Volume per atom, density and minimum direct gap of crystals that contain antimony

The table lists the volume per atom, density and minimum direct gap of 17 crystals that contain antimony, calculated with PBE in VASP 6.6.1.

| crystal | structure | volume per atom (Å³) | density (g/cm³) | minimum direct gap (eV) |
|---|---|---|---|---|
| NbSbTe5 | Pm | 52.95 | 3.82 | 0.560 |
| GeSnSb4Te8 | P1 | 34.97 | 5.76 | 0.208 |
| Bi2Sb2Te5Se | Pm | 34.74 | 6.59 | 0.498 |
| HfZnSb2 | R3m | 32.15 | 6.29 | 1.086 |
| ScAl2GaSb4 | Cm | 31.80 | 4.28 | 0.744 |
| Al8GaInSb10 | Cm | 30.80 | 4.36 | 0.740 |
| Sb2Se3 | Pnma | 29.75 | 5.36 | 0.792 |
| Ta3SbS10 | Pm | 27.71 | 4.22 | 0.337 |
| Al5SbAs2P2 | I-4m2 | 23.62 | 3.29 | 1.050 |
| B4Sb3As | P-4m2 | 17.27 | 5.81 | 0.680 |
| B6Sb5N | P31m | 15.78 | 6.03 | 0.608 |
| VGaSb4O10 | Cm | 15.45 | 5.16 | 2.192 |
| LaLu2SbO6 | R32 | 14.63 | 8.02 | 1.069 |
| Sn4BiSb3O14 | R-3m | 13.76 | 6.98 | 2.204 |
| K2TaSbO6 | P4/mmm | 13.02 | 6.08 | 1.064 |
| Li4TaSbO6 | C2 | 10.97 | 5.38 | 3.129 |
| Li4NbSbO6 | C2 | 10.87 | 4.31 | 2.449 |

Crystals with a larger volume per atom mostly have a smaller minimum direct gap. Compare HfZnSb2 and B6Sb5N: the volume per atom is 32.15 Å³ against 15.78 Å³, the minimum direct gap 1.086 eV against 0.608 eV, so HfZnSb2 combines a larger volume per atom with a minimum direct gap that is larger. Averaged over the 3 crystals that contain tellurium, the volume per atom is 40.89 Å³. The remaining crystals average 20.54 Å³. That a crystal appears here does not mean it can be made. Some exist only on paper, and these calculations do not decide the question.